# How crystals of space group C2/m compare in density, formation energy and volume per atom

For 20 crystals of space group C2/m, we calculated the density, formation energy and volume per atom. The calculations used PBEsol and were carried out in VASP. The mean atomic mass is not a computed result. It follows directly from each formula.

```
crystal      density (g/cm³)  formation energy (eV/atom)  volume per atom (Å³)  mean atomic mass (u)
BaSi2O5                5.016                       -2.79                11.318                  34.2
ZrZnO3                 5.128                       -2.65                13.252                  40.9
Sr2CaTeO6              5.247                       -2.50                13.891                  43.9
Mg4ZnCdO6              5.084                       -2.25                10.099                  30.9
Sc7AlN8                4.335                       -1.96                10.863                  28.4
YScN2                  5.248                       -1.92                12.804                  40.5
Ti2NbN3                6.572                       -1.71                 9.714                  38.4
Y6ScGaN8               5.914                       -1.63                13.341                  47.5
Zn2GeSnO6              6.053                       -1.62                11.470                  41.8
Ru3WO8                 8.059                       -1.41                10.561                  51.3
Sc2Al2GaN5             4.836                       -1.36                 9.740                  28.4
HfTaN2                14.398                       -1.35                11.171                  96.9
BaNi2As2               6.906                       -0.68                19.455                  80.9
VMnAlB2                5.467                       -0.60                 9.384                  30.9
Rb4NCl                 2.373                       -0.32                45.648                  65.2
Ge3PbTe2Se2            6.851                       -0.21                25.396                 104.8
Co3AuSn4               9.962                       -0.12                17.682                 106.1
Li3Al2Sb2              3.644                       -0.09                20.723                  45.5
Cu5Pt                 11.716                       -0.07                12.114                  85.5
BiSbSe3                7.008                        0.00                26.899                 113.5
```

Look down the table, and a pattern appears. A higher mean atomic mass generally goes with a higher density. Rb4NCl and VMnAlB2 go against this tendency. Rb4NCl has the higher mean atomic mass, 65.2 u against 30.9 u. Yet its density is lower, 2.373 g/cm³ against 5.467 g/cm³. The atoms of Rb4NCl are heavier than those of VMnAlB2, yet Rb4NCl is the less dense of the two. The reason is space. Each atom in Rb4NCl takes up 45.648 Å³, against 9.384 Å³ in VMnAlB2. Density is mean atomic mass divided by volume per atom, so the extra room outweighs the extra mass. The density spans a range from 2.373 g/cm³ for Rb4NCl to 14.398 g/cm³ for HfTaN2.